## Calculated band gaps of crystals of space group C2/m that contain nitrogen

Listed here are 18 crystals of space group C2/m that contain nitrogen with their band gaps. The values were calculated with PBE, using SIESTA. The calculations start from structures relaxed beforehand with PBEsol. The column of mean atomic mass is fixed by the formula of each crystal and is not a computed result. It should be borne in mind that calculations of this sort cannot establish whether all of these crystals can be made. Some exist only on paper.

```
crystal      band gap (eV)  mean atomic mass (u)
Sc3InN4              0.961                    38
Y2ScInN4             0.902                    49
TaNO                 2.219                    70
Y6ScInN8             0.478                    50
Y6ScGaN8             0.287                    48
Al6GaInN8            2.463                    29
AlIn3N4              0.814                    53
YSc2In2N5            1.400                    48
Sc4InN5              0.717                    36
Sc3GaN4              0.561                    33
TiNb2N3              0.000                    46
Sc5InN6              0.490                    35
Y2Sc3N5              0.000                    38
Zr3Hf2N5             0.000                    70
Nb3CrN4              0.000                    48
YSc4N5               0.000                    34
TiMoN2               0.000                    43
Sc9Al2InN12          0.458                    31
```

Across the table, the mean atomic mass does not follow the band gap in any evident way. A mean band gap of 1.245 eV is found for the 3 crystals that contain aluminium, and one of 0.534 eV for the remainder.